# Films that contain oxygen, with mean nearest-neighbour distance and ionisation energy

The table lists mean nearest-neighbour distance and ionisation energy for 10 films that contain oxygen. All values were calculated with PBEsol in Quantum ESPRESSO.

\begin{tabular}{lrrrr}
\hline
crystal & crystal structure & film & mean nearest-neighbour distance (Å) & ionisation energy (eV) \\
\hline
KCaCO3F(11-20) & – & 8 Å, O at the surface & 1.764 & 5.76 \\
Sc2O3(100) & C2/m & 5.6 Å & 2.022 & 6.40 \\
AlGaO3(11-20) & R-3 & 9.8 Å & 1.854 & 7.08 \\
TaPO5(100) & – & 10 Å, O at the surface & 1.628 & 7.55 \\
ScTaO4(110) & I4\_1md & 9.5 Å & 1.922 & 7.75 \\
HfO2(100) & Pca2\_1 & 10.4 Å & 2.002 & 7.19 \\
Ba2SO(11-20) & R-3m & 8.3 Å & 2.608 & 3.82 \\
ScAuO2(10-10) & P6\_3/mmc & 8.4 Å & 2.028 & 5.08 \\
AuBiO3(010) & Ama2 & 6.6 Å & 2.008 & 5.46 \\
La2SO2(10-11) & P-3m1 & 12.4 Å & 2.478 & 4.86 \\
\hline
\end{tabular}

A higher ionisation energy mostly goes with a smaller mean nearest-neighbour distance here. Compare HfO2(100) (ionisation energy 7.19 eV, mean nearest-neighbour distance 2.002 Å) with KCaCO3F(11-20) (ionisation energy 5.76 eV, mean nearest-neighbour distance 1.764 Å). HfO2(100) has the higher ionisation energy, yet the larger mean nearest-neighbour distance. Of all entries, Ba2SO(11-20) has the largest mean nearest-neighbour distance (2.608 Å) and TaPO5(100) the smallest (1.628 Å).